Calculations with SCAN in VASP 6.6.1 provided the effective hole masses of the 9 crystals that contain scandium collected in the following table. Structural relaxation preceded these calculations and was performed with r2SCAN. The mean atomic mass requires no calculation of the crystal, since it is fixed by the chemical formula.

| crystal | structure | hole mass (mₑ) | mean atomic mass (u) |
|---|---|---|---|
| LaScB2Te6 | R-3 | 0.40 | 97.11 |
| Sc4GaN5 | R-3m | 0.64 | 31.96 |
| ScInO3 | R-3c | 0.81 | 41.55 |
| Sc3Ti2N3O4 | I-4m2 | 0.43 | 28.05 |
| YSc2N3 | P2/m | 0.36 | 36.81 |
| YSc2N3 | P2_1/m | 0.36 | 36.81 |
| LaSc3O6 | Imm2 | 1.13 | 36.98 |
| ScAlO3 | R3c | 1.11 | 23.99 |
| LaYSc2O6 | P4/mmm | 0.73 | 41.37 |

Within this table, the mean atomic mass and the effective hole mass show no clear relation to each other. On average, the effective hole mass is 0.84 mₑ for the 5 crystals that contain oxygen and 0.44 mₑ for the others. For YSc2N3 (P2/m) the mean atomic mass is 36.81 u and for LaSc3O6 it is 36.98 u, almost the same value, while the effective hole mass amounts to 0.36 mₑ for the former and 1.13 mₑ for the latter.